Computed band gaps across crystals that contain gallium

Calculations with G0W0@PBE in VASP 6.6.1 give the band gaps of 8 crystals that contain gallium, collected in the table below. Before these calculations, the crystal structures had been relaxed with r2SCAN+rVV10. Unlike the other columns, the mean atomic mass needs no calculation, since the formula alone fixes it.

\begin{tabular}{lrr}
\hline
crystal & mean atomic mass (u) & band gap (eV) \\
\hline
GaBN2 (Aem2) & 27.1 & 3.9 \\
GaBN2 (Pmm2) & 27.1 & 3.7 \\
GaBN2 (P-62m) & 27.1 & 3.6 \\
GaBN2 (P-6m2) & 27.1 & 2.6 \\
GaN (P6\_3/mmc) & 41.9 & 2.5 \\
GaBN2 (P3m1) & 27.1 & 2.2 \\
Ga2SeS (P-6m2) & 62.6 & 2.1 \\
GaBAsP (R3m) & 46.6 & 1.4 \\
\hline
\end{tabular}

As a rule, the band gap falls as the mean atomic mass rises in this table. The tendency has exceptions, among them GaN and GaBN2 (P3m1). Although the mean atomic mass of GaN is higher, at 41.9 u against 27.1 u, its band gap is larger: 2.5 eV against 2.2 eV.